Here we give calculated refractive index and transverse speed of sound for 9 crystals of space group R3. All values come from PBE runs in VASP.

```
crystal     long-wavelength refractive index  transverse speed of sound (km/s)
YAl2GaO6                                1.98                              4.05
Mg2ZrGeO6                               2.01                              3.98
LuAl2GaO6                               1.96                              3.70
Mg2ZrHfO6                               2.00                              3.53
LuY2ScO6                                2.07                              3.41
MgHf2ZnO6                               2.09                              3.30
LiSn2SbO6                               2.32                              2.61
ZnCdGeSnO6                              2.20                              2.36
LiNbMoO6                                2.39                              2.30
```

Of all entries, LiNbMoO6 has the highest refractive index, at 2.39, and LuAl2GaO6 the lowest, at 1.96. Across the table, transverse speed of sound and refractive index mostly move in opposite directions, a higher transverse speed of sound usually meaning a lower refractive index. Despite a transverse speed of sound of 4.05 km/s, higher than the 3.70 km/s of LuAl2GaO6, YAl2GaO6 has a refractive index of 1.98, which is higher than the 1.96 of LuAl2GaO6.